**Calculated effective electron mass and band gap for crystals of three elements**

The table below lists the effective electron mass and band gap of 14 crystals of three elements, all calculated with LDA in CP2K. Before these calculations, the structures had already been relaxed with PBEsol.

| crystal | structure | electron mass (mₑ) | band gap (eV) |
|---|---|---|---|
| Ge6Se7S5 | P1 | 0.982 | 1.5 |
| RbYO2 | R-3m | 0.550 | 3.4 |
| Cs2SnCl6 | Fm-3m | 0.513 | 2.4 |
| YAlO3 | R32 | 0.489 | 4.1 |
| MgAl2O4 | spinel | 0.375 | 5.1 |
| MgSiN2 | Pna2_1 | 0.363 | 4.1 |
| ScGa3O6 | R3 | 0.315 | 3.2 |
| Mg4Zn3O7 | R-3m | 0.285 | 2.6 |
| ScIn3O6 | R3 | 0.267 | 2.1 |
| AlIn3O6 | R-3 | 0.196 | 1.6 |
| Cu2BrCl | Pmc2_1 | 0.139 | 0.4 |
| AlIn2P3 | Cm | 0.105 | 1.2 |
| In2CdS4 | spinel | 0.097 | 0.9 |
| Ga3In2N5 | C2 | 0.080 | 0.7 |

The largest effective electron mass belongs to Ge6Se7S5 (0.982 mₑ), the smallest effective electron mass to Ga3In2N5 (0.080 mₑ). Crystals with a larger band gap tend to have a larger effective electron mass as well, though this is not a strict rule.

Compare MgSiN2 with Ge6Se7S5. Although MgSiN2 has a larger band gap (4.1 eV versus 1.5 eV), its effective electron mass is smaller (0.363 mₑ versus 0.982 mₑ). For the 5 crystals that contain indium, the effective electron mass averages 0.149 mₑ, compared with 0.446 mₑ for all the others.